Calculated bulk modulus and minimum optical phonon frequency of crystals that contain silicon

Calculations with vdW-DF-C09 in SIESTA 5.4.2 gave the bulk modulus and minimum optical phonon frequency listed here for 10 crystals that contain silicon.

```
crystal                bulk modulus (GPa)  min. optical phonon at Γ (cm⁻¹)
MnAlCoSi (F-43m)                   215.68                              248
HfPtSi (half-Heusler)              183.08                              187
ZnSiN2 (R3m)                       176.92                              160
Sr2SiO4 (I4/mmm)                   140.53                              152
Si2CO6 (C2)                         96.41                              135
Cd2Si (antifluorite)                66.22                              116
Sr3SiO (Pm-3m)                      54.91                               73
NaSr2SiI (P4mm)                     19.75                               43
Li2SiTe3 (Imm2)                     28.58                               36
CdMoSiO6 (P312)                    148.80                              -51
```

- A higher minimum optical phonon frequency tended to go with a higher bulk modulus.
- This did not hold for Cd2Si and CdMoSiO6. Cd2Si had a higher minimum optical phonon frequency (116 cm⁻¹, against -51 cm⁻¹ for CdMoSiO6), and yet its bulk modulus was lower: 66.22 GPa against 148.80 GPa.
- At the top of the range in bulk modulus stood MnAlCoSi with 215.68 GPa, and at the bottom NaSr2SiI with 19.75 GPa.

The phonon frequencies were tabulated with imaginary values given as negative numbers, so a negative entry marked the structure as not stable in this form.